I used CP2K with PBE to calculate the defect formation energy and maximum gap near the Fermi level of 11 point defects in crystals that contain sulfur. The table collects the results.

```
crystal	crystal structure	defect	defect formation energy (eV)	max. gap near the Fermi level (eV)
Ag4SeS	Amm2	Cu interstitial, cell of 25 atoms	0.88	0.233
SnSeS	Imma	S-on-Se antisite, cell of 24 atoms	-0.01	0.437
WMoS4	–	Mo vacancy, sheet, cell of 35 atoms	6.84	0.632
Zn4Cd4Te7S	Cm	Cd vacancy (site 3 of 4), cell of 31 atoms	2.20	0.757
CrAuS2	R-3m	O interstitial, cell of 29 atoms	1.29	0.822
WSeS	–	Se vacancy, sheet, cell of 35 atoms	2.19	1.274
ZnS	P6_3mc	Zn interstitial, cell of 37 atoms	4.72	1.291
ZnHgS2	Cm	S vacancy (next to 3 Hg and 1 Zn), +0.5% biaxial strain in the (10-10) plane, cell of 31 atoms	0.67	1.420
Ca2ZrHfS6	R3	Ca interstitial, cell of 31 atoms	-1.68	1.545
LiYS2	R-3m	Li vacancy, cell of 27 atoms	3.54	2.080
LiHS	Pcca	H vacancy (site 2 of 2), cell of 47 atoms	1.59	3.146
```

No crystal here has a maximum gap near the Fermi level above that of the H vacancy in LiHS (3.146 eV) or below that of the Cu interstitial in Ag4SeS (0.233 eV). In these data the defect formation energy shows no clear dependence on the maximum gap near the Fermi level. The 3 crystals that contain selenium have a mean maximum gap near the Fermi level of 0.648 eV, the others one of 1.462 eV. The defects carry no charge, and each energy assumes that atoms are exchanged with the pure elements.